I ran LDA calculations in GPAW 26.7.0 for 10 crystals that contain molybdenum, and the table gives their minimum direct gaps. Before these calculations, I relaxed the crystal structures with r2SCAN+D3(BJ). Mean atomic masses are taken from the formulas and are not calculated results. The calculations here do not establish that each crystal can be made. A few of them exist only on paper.

```
crystal	minimum direct gap (eV)	mean atomic mass (u)
Mo4Se7S (P3m1)	0.919	80.7
W2Mo2Te5S3 (Pm)	0.879	107.8
WMoSe3S (P2_1/m)	1.258	91.5
MoS2 (R3m)	1.682	53.4
MoSeS (P3m1)	0.987	69.0
MoSeS (R3m)	1.563	69.0
W3MoSeS7 (Pm)	1.503	79.2
Mo2SeS3 (Pm)	1.510	61.2
WMoSe4 (Pmmn)	1.162	99.3
WMo3Se2S6 (Pm)	1.400	68.5
```

In this set, MoS2 has the largest minimum direct gap and W2Mo2Te5S3 the smallest minimum direct gap, with values of 1.682 eV and 0.879 eV. Where the mean atomic mass is higher, the minimum direct gap is mostly smaller. The tendency does not hold for WMoSe3S and MoSeS (P3m1). With 91.5 u against 69.0 u, WMoSe3S has the higher mean atomic mass, but its minimum direct gap, 1.258 eV, is larger than that of MoSeS (P3m1), 0.987 eV. For MoSeS (P3m1) the minimum direct gap is 0.987 eV and for WMo3Se2S6 it is 1.400 eV, a clear difference, even though their mean atomic mass values, 69.0 u and 68.5 u, are nearly the same.